This table lists the minimum direct gaps of 11 crystals of space group I-4m2, calculated with HSE06 in VASP. The crystal structures were relaxed with LDA before these calculations. The mean atomic mass is taken from the formula rather than from the calculations.

```
crystal      mean atomic mass (u)  minimum direct gap (eV)
ZrTiO4                      33.85                      4.2
BaTiV2O8                    34.59                      2.9
Al3As2P                     43.63                      2.5
Hf2TiSiO8                   46.74                      5.7
HfTiO4                      48.39                      4.1
Ga3As2P                     65.00                      2.1
SiGe9                       68.18                      0.9
Al2InSb2As                  81.20                      1.2
In3As2P                     87.55                      0.9
Ga2InSb2As                  95.45                      0.7
Mg2CdHg2Te5                120.02                      1.4
```

At 5.7 eV, the minimum direct gap of Hf2TiSiO8 is the largest minimum direct gap here. The smallest minimum direct gap is that of Ga2InSb2As, at 0.7 eV. The mean atomic mass and the minimum direct gap mostly move in opposite directions, so a higher mean atomic mass usually means a smaller minimum direct gap. Mg2CdHg2Te5 and SiGe9 go against the trend. With 120.02 u against 68.18 u, Mg2CdHg2Te5 has the higher mean atomic mass, yet its minimum direct gap of 1.4 eV is larger than the 0.9 eV of SiGe9. The 4 crystals that contain oxygen have a mean minimum direct gap of 4.2 eV, the others one of 1.4 eV.

Whether every one of these crystals can be made is not something these calculations show. A few exist only on paper.